Computed density and mean nearest-neighbour distance of crystals of space group P-4m2

We calculated density and mean nearest-neighbour distance for 18 crystals of space group P-4m2. The method was LDA. The program was CP2K. The results are listed below. The mean atomic mass is not a result of the calculations. It follows from the formula.

```
crystal       mean atomic mass (u)  density (g/cm³)  mean nearest-neighbour distance (Å)
ZrTiNi2Ge2                      67             7.39                               2.4350
HgCdSe2                        118             7.02                               2.6209
GaSbN2                          55             6.30                               2.0422
ZnPbSe2                        108             6.29                               2.5575
AlInSb2N4                       55             5.98                               2.0950
MgHgSe2                         96             5.89                               2.5812
Cd3HgS4                         83             5.64                               2.5132
Zn3CdSe4                        78             5.60                               2.4480
Y2AlInN4                        47             5.45                               2.0994
Cd2SeS                          84             5.38                               2.5443
Al2GaInN4                       37             5.28                               1.9261
ZnSnSe2                         86             5.08                               2.5489
Ga3AlAs4                        67             5.00                               2.4340
Ga3InP4                         56             4.44                               2.3687
B2AsP                           32             4.33                               1.9788
ZrTiS4                          45             4.03                               2.4535
Na2Ge2Br3Cl3                    54             3.18                               2.7788
MgZnS2                          38             3.12                               2.3441
```

Crystals with a larger mean nearest-neighbour distance mostly have a higher mean atomic mass as well. Na2Ge2Br3Cl3 and Cd3HgS4 run against this tendency. The mean nearest-neighbour distance of Na2Ge2Br3Cl3 is larger, at 2.7788 Å against 2.5132 Å. Yet its mean atomic mass is lower, at 54 u against 83 u. The mean nearest-neighbour distance ranges from 1.9261 Å for Al2GaInN4 to 2.7788 Å for Na2Ge2Br3Cl3.